Calculations with r2SCAN, run in GPAW 26.7.0, provide the band gap and lattice parameter a of the 12 crystals of space group P6_422 below.

| crystal | band gap (eV) | a (Å) |
|---|---|---|
| TaIr2 | 0.0 | 4.8677 |
| CrSi2 | 0.6 | 4.3741 |
| GeO2 | 3.8 | 5.3865 |
| HgTe | 0.0 | 4.6005 |
| VSi2 | 0.0 | 4.5477 |
| ZnTe | 1.0 | 4.2854 |
| CdTe | 0.6 | 4.5508 |
| CO2 | 7.1 | 4.2477 |
| SiO2 | 6.4 | 5.0846 |
| NbSi2 | 0.0 | 4.7984 |
| TaRu2 | 0.0 | 4.8296 |
| MoSi2 | 0.2 | 4.5918 |

No clear pattern connects the band gaps in this table with the lattice parameters a. GeO2 shows the largest lattice parameter a in the table, at 5.3865 Å, while CO2 shows the smallest lattice parameter a, at 4.2477 Å. The lattice parameter a climbs steadily along CO2 4.2477 Å, SiO2 5.0846 Å, GeO2 5.3865 Å, where a single element descends its group. A mean lattice parameter a of 4.9063 Å holds for the 3 crystals that contain oxygen, against 4.6051 Å for the rest.